**Properties of crystals of space group R-3m that contain selenium: density, elastic constant C11 and Debye temperature**

Using UPET, the density, elastic constant C11 and Debye temperature of 8 crystals of space group R-3m that contain selenium were calculated with PET-MAD-S 1.6. The results are tabulated below.

| crystal | density (g/cm³) | C11 (GPa) | elastic Debye temperature (K) |
|---|---|---|---|
| MgZnSe2 | 5.207 | 121.0 | 302.97 |
| Cd2SeS | 6.478 | 115.4 | 269.03 |
| Ge2SeS | 5.030 | 102.9 | 318.62 |
| Mg5Te3Se2 | 4.601 | 99.1 | 318.65 |
| Sn2SeS | 5.555 | 87.0 | 245.96 |
| ZnPbSe2 | 7.551 | 86.3 | 194.31 |
| Pb2SeS | 7.755 | 83.8 | 194.82 |
| In2TeSe | 6.525 | 69.0 | 183.50 |

Crystals with a higher Debye temperature mostly have a lower density. Not all crystals follow this pattern. For Pb2SeS, the Debye temperature is 194.82 K and thus higher than the 183.50 K of In2TeSe, while the density of Pb2SeS (7.755 g/cm³) is higher than that of In2TeSe (6.525 g/cm³).